### Calculated mean nearest-neighbour distance, Poisson's ratio and transverse speed of sound for crystals of space group Fm-3m

For 11 crystals of space group Fm-3m, the mean nearest-neighbour distance, Poisson's ratio and transverse speed of sound were calculated with PET-OMAD-S in UPET 0.3.1 and collected in the table below.

| crystal | mean nearest-neighbour distance (Å) | Poisson's ratio | transverse speed of sound (km/s) |
|---|---|---|---|
| Rb2NaRhF6 | 2.21 | 0.2716 | 2.262 |
| KW3 | 2.81 | 0.3995 | 1.613 |
| Cs2InAgBr6 | 2.93 | 0.3311 | 1.437 |
| Pd6SnPb | 2.83 | 0.3361 | 2.131 |
| ZrHf6InN8 | 2.26 | 0.2675 | 3.369 |
| WMo3 | 2.72 | 0.3355 | 2.798 |
| Rb2TaNbO6 | 2.18 | 0.2434 | 4.124 |
| AgW2O6 | 2.01 | 0.3070 | 3.542 |
| Sr6BiSbN2 | 2.79 | 0.1685 | 2.850 |
| Li3Sb | 2.81 | 0.2190 | 2.554 |
| Sc6InSnC2 | 2.43 | 0.1703 | 4.216 |

A higher transverse speed of sound mostly went together with a smaller mean nearest-neighbour distance. Not every crystal followed this tendency. Sr6BiSbN2, with a transverse speed of sound of 2.850 km/s, had a higher transverse speed of sound than Rb2NaRhF6 (2.262 km/s), yet its mean nearest-neighbour distance of 2.79 Å was larger than the 2.21 Å of Rb2NaRhF6. Of the crystals listed, Cs2InAgBr6 had the largest mean nearest-neighbour distance, 2.93 Å, and AgW2O6 had the smallest mean nearest-neighbour distance, 2.01 Å.